This table summarizes Fermi velocity and density of states near the Fermi level of 6 crystals of two elements, as computed at the LDA level with FLEUR MaX-R8.1. Before the present calculations, each structure was relaxed with rVV10. The mean atomic mass is not a calculated result but follows from the formula.

| crystal | structure | mean Fermi velocity (×10⁵ m/s) | mean atomic mass (u) | DOS within 0.2 eV of the Fermi level (states/eV per atom) |
|---|---|---|---|---|
| GeTe | zinc blende | 3.4 | 100.1 | 0.202 |
| MoTe2 | CdI2 type | 3.1 | 117.0 | 0.428 |
| FeS | P4/nmm | 2.9 | 44.0 | 0.565 |
| VSe2 | CdI2 type | 2.8 | 69.6 | 0.787 |
| FeTe | P4/nmm | 2.4 | 91.7 | 0.881 |
| NiCl2 | P4/mmm | 2.3 | 43.2 | 1.443 |

Without exception, the crystal ranked first in Fermi velocity is ranked last in density of states near the Fermi level, and so on down the list. Across the set, Fermi velocity spans 2.3 ×10⁵ m/s (NiCl2) to 3.4 ×10⁵ m/s (GeTe).